Table of elastic constant C11 and longitudinal speed of sound for crystals of space group I-4

Calculations with GFN1-xTB in tblite 0.8.0 supplied the elastic constant C11 and longitudinal speed of sound shown below for 10 crystals of space group I-4. The mean atomic mass requires no calculation beyond the formula itself.

```
crystal    mean atomic mass (u)  C11 (GPa)  longitudinal speed of sound (km/s)
In5SbP4                   81.98         85                                4.29
Ga4InAs5                  76.83         90                                4.26
Ga5As4P                   67.93         93                                4.56
Ga4InAs4P                 72.44         95                                4.48
Al4SbAsP2                 45.82         98                                5.73
Al4GaAs4P                 50.83        100                                5.27
Al4GaP5                   33.25        106                                6.63
Al4GaAsP4                 37.65        110                                6.39
ZrSi5N8                   24.55        249                                8.60
Si4SnC5                   29.11        327                                9.21
```

On the whole, the mean atomic mass is lower where the longitudinal speed of sound is higher. The tendency does not hold for In5SbP4 and Ga4InAs5. With a longitudinal speed of sound of 4.29 km/s, In5SbP4 exceeds Ga4InAs5 (4.26 km/s), while its mean atomic mass of 81.98 u is higher than the 76.83 u of Ga4InAs5. Averaged over the 3 crystals that contain indium, the longitudinal speed of sound is 4.34 km/s. The remaining crystals average 6.63 km/s.